The Young's modulus, mean nearest-neighbour distance and minimum optical phonon frequency given below were computed for 8 crystals that contain titanium at the PET-MAD-S 1.6 level, with UPET used for all runs.

```json
[
  {"crystal": "Ti2AlCu", "structure": "I4/mmm", "Young's modulus (GPa)": 143.6, "mean nearest-neighbour distance (Å)": 2.7587, "min. optical phonon at Γ (cm⁻¹)": 157},
  {"crystal": "Ti2VMoN4", "structure": "Cm", "Young's modulus (GPa)": 366.5, "mean nearest-neighbour distance (Å)": 2.0614, "min. optical phonon at Γ (cm⁻¹)": 166},
  {"crystal": "TiMoC", "structure": "I-4m2", "Young's modulus (GPa)": 263.8, "mean nearest-neighbour distance (Å)": 2.0463, "min. optical phonon at Γ (cm⁻¹)": 143},
  {"crystal": "Ti2AlCu", "structure": "P2_1/m", "Young's modulus (GPa)": 133.0, "mean nearest-neighbour distance (Å)": 2.6236, "min. optical phonon at Γ (cm⁻¹)": 120},
  {"crystal": "Zr2Ti3N5", "structure": "C2/m", "Young's modulus (GPa)": 355.2, "mean nearest-neighbour distance (Å)": 2.1417, "min. optical phonon at Γ (cm⁻¹)": 179},
  {"crystal": "TiAl2Rh", "structure": "P3m1", "Young's modulus (GPa)": 160.9, "mean nearest-neighbour distance (Å)": 2.6183, "min. optical phonon at Γ (cm⁻¹)": 91},
  {"crystal": "Ti3W5", "structure": "Im-3m", "Young's modulus (GPa)": 165.2, "mean nearest-neighbour distance (Å)": 2.7483, "min. optical phonon at Γ (cm⁻¹)": 120},
  {"crystal": "Ti3V2CN4", "structure": "R3m", "Young's modulus (GPa)": 381.0, "mean nearest-neighbour distance (Å)": 2.0797, "min. optical phonon at Γ (cm⁻¹)": 130}
]
```

Of all entries, Ti2AlCu (I4/mmm) has the largest mean nearest-neighbour distance, at 2.7587 Å, while TiMoC has the smallest mean nearest-neighbour distance, at 2.0463 Å. A larger mean nearest-neighbour distance mostly goes together with a lower Young's modulus in this table. An exception is found for Ti3V2CN4 and TiMoC: Ti3V2CN4 has the larger mean nearest-neighbour distance of the two (2.0797 Å against 2.0463 Å), yet its Young's modulus is higher (381.0 GPa against 263.8 GPa). The Young's modulus of Ti2VMoN4 (366.5 GPa) and that of TiMoC (263.8 GPa) differ clearly, even though their mean nearest-neighbour distance is almost the same (2.0614 Å and 2.0463 Å).